Calculated substitution energy, distance to the site's neighbours and density of states near the Fermi level across boron-doped crystals

The table below lists the substitution energy, distance to the site's neighbours and density of states near the Fermi level of 20 boron-doped crystals, all calculated with PBEsol in the unnamed code.

```
crystal     crystal structure                     defect  substitution energy (eV)  mean distance to neighbours (Å)  DOS within 0.4 eV of the Fermi level (states/eV per atom)
Cr23C6                  Fm-3m  B-doped, cell of 29 atoms                      −0.1                            2.118                                                       0.84
ZrMoN2                  P-6m2  B-doped, cell of 36 atoms                       0.9                            2.281                                                       0.52
Nb5C2N3                 P-6m2  B-doped, cell of 40 atoms                       1.4                            2.257                                                       0.46
W2C                      Pbcn  B-doped, cell of 24 atoms                      −0.2                            2.134                                                       0.46
Zr5Al2C3                 R-3m  B-doped, cell of 30 atoms                       1.3                            2.333                                                       0.40
CrMoCN                  P-6m2  B-doped, cell of 32 atoms                       0.3                            2.132                                                       0.39
TaNb2SiC4                P3m1  B-doped, cell of 32 atoms                       0.7                            2.125                                                       0.38
Ta4NbC4                  I4/m  B-doped, cell of 36 atoms                       0.3                            2.226                                                       0.36
ZrHf3Nb4N8              P-6m2  B-doped, cell of 32 atoms                       2.2                            2.239                                                       0.36
ZrTiN2                   P2/m  B-doped, cell of 32 atoms                       2.7                            2.245                                                       0.36
NbO                     Pm-3m  B-doped, cell of 24 atoms                       6.0                            2.122                                                       0.34
Nb2Si3C5                 P3m1  B-doped, cell of 40 atoms                       0.9                            2.084                                                       0.33
WMoSi4C6                 P3m1  B-doped, cell of 48 atoms                       1.6                            1.739                                                       0.32
ZrHfN2                     Pm  B-doped, cell of 24 atoms                       2.3                            2.282                                                       0.29
TiTaC2                   R-3m  B-doped, cell of 28 atoms                       0.5                            2.219                                                       0.29
Ti2CN                    R-3m  B-doped, cell of 28 atoms                       2.9                            2.168                                                       0.28
Zr2CN                    R-3m  B-doped, cell of 32 atoms                       1.0                            2.340                                                       0.27
YC2                    I4/mmm  B-doped, cell of 24 atoms                       0.5                            1.405                                                       0.25
Hf5C2N3                  R-3m  B-doped, cell of 30 atoms                       1.1                            2.304                                                       0.23
Si2GeC                    R3m  B-doped, cell of 64 atoms                      −1.3                            2.026                                                       0.21
```

The highest density of states near the Fermi level in the table belongs to B-doped Cr23C6 (0.84 states/eV per atom). The lowest density of states near the Fermi level belongs to B-doped Si2GeC (0.21 states/eV per atom). In this table, density of states near the Fermi level and substitution energy show no clear relation to each other. For the defects, charge is zero, and energies are for exchanging atoms with the pure elements.